For 10 point defects in crystals that contain indium, the substitution energy and change in volume per atom were calculated with PBEsol, using Quantum ESPRESSO, and the results are collected in the following table.

| crystal | crystal structure | defect | substitution energy (eV) | change in volume (%) |
|---|---|---|---|---|
| InRu | CsCl type | Hf-doped, cell of 32 atoms | −2.3 | 0.0 |
| GaInN2 | R3m | O-doped, cell of 28 atoms | −2.1 | 0.7 |
| YScInN3 | Imm2 | Hf-doped, cell of 30 atoms | −0.1 | −1.6 |
| InPd5As | P4/mmm | Pt-doped, cell of 28 atoms | 0.2 | 0.1 |
| Ga5InAs4P2 | P3m1 | Zn-doped, cell of 36 atoms | 0.5 | −0.6 |
| GaInCu2Se4 | I-4 | Cd-doped, cell of 32 atoms | 0.5 | 1.1 |
| GaIn3O6 | R3 | Sn-doped, cell of 40 atoms | 0.5 | 0.9 |
| Ga2InN3 | P6_3mc | Mg-doped, cell of 36 atoms | 0.8 | 0.5 |
| AlInS3 | R32 | Ge-doped, cell of 30 atoms | 2.5 | 1.3 |
| InCuO2 | R-3m | Cl-doped, cell of 28 atoms | 2.6 | 4.7 |

The substitution energy is highest for Cl-doped InCuO2, at 2.6 eV, and lowest for Hf-doped InRu, at −2.3 eV. On the whole, the crystals with the larger change in volume per atom are also those with the higher substitution energy.

An exception is O-doped GaInN2. Its change in volume per atom of 0.7 % exceeds the −0.6 % of Zn-doped Ga5InAs4P2, but its substitution energy, −2.1 eV, is lower than that of Zn-doped Ga5InAs4P2, 0.5 eV. A further exception is found when Hf-doped InRu is compared with Hf-doped YScInN3: Hf-doped InRu has the larger change in volume per atom (0.0 % against −1.6 %), yet its substitution energy is lower than that of Hf-doped YScInN3 (−2.3 eV against −0.1 eV).